Band gap and effective electron mass of crystals of three elements

The table lists the band gap and effective electron mass of 6 crystals of three elements, calculated with revPBE in Elk 10.4.9. Before these calculations, each structure was relaxed with LDA.

```
crystal	structure	band gap (eV)	electron mass (mₑ)
ScPdSb	half-Heusler	0.31	0.8
HfPbO3	cubic perovskite	2.55	0.3
PbZrO3	cubic perovskite	2.54	0.3
SnPbO3	cubic perovskite	1.88	0.3
ScNiSb	half-Heusler	0.31	0.8
ScPtSb	half-Heusler	0.72	1.2
```

- As a rule, a larger effective electron mass goes with a smaller band gap in this table.
- Compare ScPtSb and ScPdSb: the effective electron mass is 1.2 mₑ against 0.8 mₑ, the band gap 0.72 eV against 0.31 eV, so ScPtSb combines a larger effective electron mass with a band gap that is larger.
- Averaged over the 3 crystals that contain lead, the band gap is 2.32 eV. The remaining crystals average 0.45 eV.